For 9 crystals of space group R3m, the minimum direct gaps were calculated with PBE using ABINIT, and the results are collected below. Lattice parameters and atomic positions were fixed at the values from an r2SCAN relaxation. The mean atomic mass is not a calculated result but follows from the chemical formula.

| crystal | mean atomic mass (u) | minimum direct gap (eV) |
|---|---|---|
| K4ZnAsP | 46.81 | 0.942 |
| Al2O3 | 20.39 | 4.338 |
| ZnAl3GaCdO8 | 32.60 | 2.996 |
| ZnGaIn3CdO8 | 51.43 | 1.329 |
| Cs4ZnAsP | 100.42 | 1.083 |
| CdZnS2 | 60.48 | 1.317 |
| MgZn3O4 | 35.56 | 1.191 |
| BaTiO3 | 46.64 | 2.702 |
| Zn2TeSe | 84.33 | 0.568 |

Values of minimum direct gap range from 0.568 eV for Zn2TeSe to 4.338 eV for Al2O3. Across the table, a higher mean atomic mass generally occurs with a smaller minimum direct gap. Compared with MgZn3O4, ZnGaIn3CdO8 has a higher mean atomic mass (51.43 u versus 35.56 u) and yet a larger minimum direct gap (1.329 eV versus 1.191 eV). The same kind of exception is seen for CdZnS2 relative to K4ZnAsP. The mean atomic mass of CdZnS2 is higher at 60.48 u versus 46.81 u, yet its minimum direct gap of 1.317 eV is larger than the 0.942 eV found for K4ZnAsP. For K4ZnAsP and BaTiO3, the mean atomic mass is almost the same, 46.81 u and 46.64 u, whereas the minimum direct gap is clearly different, 0.942 eV and 2.702 eV. Grouping the crystals by whether they contain oxygen gives a mean minimum direct gap of 2.511 eV for the 5 that do and 0.977 eV for the others.